### Crystals of three elements and their effective hole mass, mean nearest-neighbour distance, density and effective electron mass

This table covers 8 crystals of three elements. For each crystal it gives the effective hole mass, mean nearest-neighbour distance, density and effective electron mass. The values come from calculations with PBEsol in VASP.

| crystal | structure | hole mass (mₑ) | mean nearest-neighbour distance (Å) | density (g/cm³) | electron mass (mₑ) |
|---|---|---|---|---|---|
| Ba2TeS | P4/mmm | 0.38 | 3.34 | 4.852 | 0.359 |
| Zn3CdTe4 | P3m1 | 0.23 | 2.65 | 5.771 | 0.078 |
| Cd3HgS4 | P3m1 | 0.20 | 2.53 | 5.531 | 0.071 |
| ZrHf2N4 | spinel | 0.60 | 2.11 | 9.141 | 0.250 |
| YGaO3 | R-3c | 1.25 | 2.01 | 6.278 | 0.513 |
| MgGeO2 | Pmn2_1 | 1.11 | 1.84 | 3.429 | 0.642 |
| Al2H2C | I-4m2 | 0.95 | 1.81 | 1.782 | 0.464 |
| In2BN3 | Cmc2_1 | 0.79 | 1.78 | 6.898 | 0.169 |

Ba2TeS has the largest mean nearest-neighbour distance, with 3.34 Å. In2BN3 has the smallest, with 1.78 Å. Crystals with a larger effective hole mass mostly have a smaller mean nearest-neighbour distance. The tendency does not hold for YGaO3 and In2BN3. The effective hole mass of YGaO3 is 1.25 mₑ, that of In2BN3 is 0.79 mₑ. The mean nearest-neighbour distance of YGaO3 is 2.01 Å, that of In2BN3 is 1.78 Å, so it is larger for YGaO3.